For 8 films with (110) faces, the ionisation energy and band gap were calculated with PBE0@PBE in GPAW 26.7.0 and are given below. Geometries were taken from a prior relaxation with PBEsol.

```
crystal      crystal structure             film  ionisation energy (eV)  band gap (eV)
AlN(110)             rock salt           11.5 Å                     5.9          3.119
SiC(110)           zinc blende  9.2 Å, H-capped                     6.1          3.626
PtSnS4(110)               Imma            5.1 Å                     6.6          1.630
RbBr(110)            rock salt            4.8 Å                     7.0          5.921
ZnS(110)           zinc blende           13.3 Å                     7.2          4.293
ZrHfO4(110)             I4_1/a            7.1 Å                     7.4          6.309
CdF2(110)             fluorite            9.5 Å                     9.4          5.774
SiGeO4(110)             C222_1           10.0 Å                     9.8          6.466
```

SiGeO4(110) marks the upper end of the ionisation energy range with 9.8 eV, and AlN(110) the lower end with 5.9 eV. A higher ionisation energy mostly goes with a larger band gap. PtSnS4(110) and AlN(110) do not follow this: PtSnS4(110) has the higher ionisation energy (6.6 eV against 5.9 eV), but its band gap is smaller (1.630 eV against 3.119 eV).